With PBE in VASP 6.6.1, the outward shift of the neighbours, gap between filled and empty levels and maximum shift of a host atom were calculated for 7 point defects in crystals that contain silicon, and the table collects the results.

```
crystal	crystal structure	defect	mean outward shift of neighbours (Å)	gap between filled and empty levels (eV)	max. shift of a host atom (Å)
OsSi	P2_13	Os vacancy, cell of 31 atoms	-0.19	0.000	0.2
SiSnC2	P-4m2	Si vacancy, cell of 31 atoms	0.36	0.000	0.4
SiGe2Sn	P3m1	Sn vacancy (site 3 of 3), cell of 35 atoms	-0.44	0.000	0.6
Mg4SiGe	R-3m	Ge-on-Si antisite, +1.6% biaxial strain in the (0001) plane, cell of 24 atoms	0.01	0.022	0.0
SiC	P6_3mc	C vacancy (site 2 of 3), cell of 47 atoms	0.01	0.070	0.1
HfSiC2	P3m1	C-on-Si antisite (site 2 of 3), cell of 36 atoms	-0.22	0.535	0.3
Si2Ge3SnN8	Pm	Sn-on-Si antisite (site 2 of 2), cell of 28 atoms	0.21	1.895	0.5
```

No clear relation between gap between filled and empty levels and outward shift of the neighbours emerges from the table.